The values in the following table, the lattice parameter a, band gap, minimum optical phonon frequency and maximum zone-centre phonon frequency without LO shift of 8 crystals of space group P4_2/mnm that contain oxygen, were obtained from LDA calculations in VASP.

\begin{tabular}{lrrrr}
\hline
crystal & a (Å) & band gap (eV) & min. optical phonon at Γ (cm⁻¹) & max. phonon at Γ, no LO shift (cm⁻¹) \\
\hline
CdO & 6.0269 & 0.0 & 26.00 & 505.2 \\
ZnO & 5.4575 & 0.8 & 47.88 & 596.9 \\
MgO & 5.4444 & 3.5 & 103.74 & 624.4 \\
HfO2 & 4.7766 & 3.9 & 97.70 & 817.9 \\
SnO2 & 4.7302 & 1.1 & 101.39 & 755.0 \\
BeO & 4.5692 & 7.4 & 181.12 & 988.9 \\
TiO2 & 4.5545 & 1.8 & 110.53 & 816.0 \\
SiO2 & 4.1627 & 5.7 & 216.39 & 943.6 \\
\hline
\end{tabular}

Of the crystals in the table, CdO has the largest lattice parameter a, at 6.0269 Å, while SiO2 has the smallest, at 4.1627 Å. The minimum optical phonon frequency and the lattice parameter a largely run against each other: a higher minimum optical phonon frequency usually comes with a smaller lattice parameter a. Not every pair fits, however. Compared with HfO2, MgO has the higher minimum optical phonon frequency, 103.74 cm⁻¹ against 97.70 cm⁻¹, and still its lattice parameter a of 5.4444 Å is larger than the 4.7766 Å of HfO2.